Calculated defect formation energy, maximum shift of a host atom, outward shift of the neighbours and gap between filled and empty levels for point defects in crystals that contain selenium

Here are 6 point defects in crystals that contain selenium. For each one we give the defect formation energy, maximum shift of a host atom, outward shift of the neighbours and gap between filled and empty levels, calculated with PBE+D3(BJ) in SIESTA.

| crystal | crystal structure | defect | defect formation energy (eV) | max. shift of a host atom (Å) | mean outward shift of neighbours (Å) | gap between filled and empty levels (eV) |
|---|---|---|---|---|---|---|
| Mg3HgSeS3 | Pm | Hg vacancy, cell of 31 atoms | 2.526 | 0.83 | -0.45 | 1.13 |
| Hg3Te2Se | P3m1 | Hg-on-Te antisite (site 2 of 2), cell of 24 atoms | 2.380 | 0.67 | -0.05 | 0.06 |
| GeAsSe | – | Ge-on-As antisite, sheet, cell of 24 atoms | 0.893 | 0.29 | 0.08 | 0.30 |
| Bi3SbTe4Se2 | R3m | Se vacancy (site 1 of 2), cell of 29 atoms | 1.787 | 0.18 | -0.17 | 0.19 |
| Zn3SeS2 | C222_1 | Se-on-S antisite (site 2 of 2), cell of 24 atoms | 0.510 | 0.09 | 0.09 | 1.94 |
| Sn2Se3S | P3m1 | S-on-Se antisite (site 1 of 3), cell of 24 atoms | -0.391 | 0.05 | -0.02 | 0.41 |

Crystals with a larger maximum shift of a host atom tend to have a higher defect formation energy as well. The tendency does not always hold. For the Ge-on-As antisite in GeAsSe the maximum shift of a host atom is 0.29 Å, for the Se vacancy in Bi3SbTe4Se2 it is 0.18 Å. The defect formation energy of the Ge-on-As antisite in GeAsSe is 0.893 eV, which is lower than the 1.787 eV of the Se vacancy in Bi3SbTe4Se2. The Hg vacancy in Mg3HgSeS3 has the largest maximum shift of a host atom in the table, at 0.83 Å. The S-on-Se antisite in Sn2Se3S has the smallest maximum shift of a host atom, at 0.05 Å.